**Table of formation energy, mean nearest-neighbour distance, Fermi velocity and density for crystals that contain ruthenium**

The table lists the formation energy, mean nearest-neighbour distance, Fermi velocity and density of 7 crystals that contain ruthenium, which we calculate with WC in SIESTA.

\begin{tabular}{lrrrr}
\hline
crystal & formation energy (eV/atom) & mean nearest-neighbour distance (Å) & mean Fermi velocity (×10⁵ m/s) & density (g/cm³) \\
\hline
TaCuRhRu (P4mm) & -0.28 & 2.6183 & 3.9 & 13.221 \\
TaAlRhRu (P4mm) & -0.68 & 2.6199 & 4.3 & 11.779 \\
NiRhRu2 (Pmmm) & 0.12 & 2.5441 & 3.2 & 11.723 \\
NiRu (R-3m) & 0.17 & 2.5610 & 3.7 & 10.940 \\
AlCu2Ru (F-43m) & -0.18 & 2.5366 & 5.2 & 8.430 \\
Al2NiRu (P4/mmm) & -0.70 & 2.5394 & 5.2 & 7.019 \\
ZrRuSiN (R3m) & -0.62 & 2.2313 & 2.2 & 6.891 \\
\hline
\end{tabular}

In most cases, a higher density goes with a larger mean nearest-neighbour distance. The tendency does not hold for TaCuRhRu and TaAlRhRu. Although TaCuRhRu has the higher density of the two, 13.221 g/cm³ against 11.779 g/cm³, its mean nearest-neighbour distance of 2.6183 Å is smaller than the 2.6199 Å of TaAlRhRu.

Among the crystals that contain rhodium, 3 in all, the mean density is 12.241 g/cm³. For the rest it is 8.320 g/cm³. TaCuRhRu has the highest density in the table, 13.221 g/cm³, and ZrRuSiN has the lowest density, 6.891 g/cm³.